## Calculated electron affinity, ionisation energy and band gap for films that contain silver

Here 7 films that contain silver appear with their electron affinity, ionisation energy and band gap, each computed with PBEsol using SIESTA. The calculations start from structures already relaxed with PBE.

```
crystal            crystal structure    film  electron affinity (eV)  ionisation energy (eV)  band gap (eV)
Ba2AgAuBi2(11-20)              P-6m2   5.0 Å                   2.394                    3.31          0.917
LaAgSO(100)                   P4/nmm  16.4 Å                   2.744                    3.92          1.180
Ag2Se(001)                P2_12_12_1   7.7 Å                   4.672                    5.19          0.523
AgInTe2(11-20)                   R3m   4.7 Å                   3.880                    5.43          1.546
Ag2GeS3(010)                  Cmc2_1  10.6 Å                   4.570                    5.58          1.014
Li3AgBrCl3(100)                 I4mm   7.8 Å                   3.070                    5.95          2.877
LiAgF2(100)                   Pmn2_1   9.4 Å                   4.841                    5.96          1.117
```

The electron affinity ranges from 2.394 eV for Ba2AgAuBi2(11-20) to 4.841 eV for LiAgF2(100). Crystals with a higher ionisation energy mostly have a larger electron affinity as well. Li3AgBrCl3(100) breaks the pattern relative to Ag2Se(001). Its ionisation energy is higher (5.95 eV against 5.19 eV), and still its electron affinity is smaller (3.070 eV against 4.672 eV). Li3AgBrCl3(100) and LiAgF2(100) have nearly the same ionisation energy (5.95 eV and 5.96 eV) but clearly different electron affinities (3.070 eV and 4.841 eV).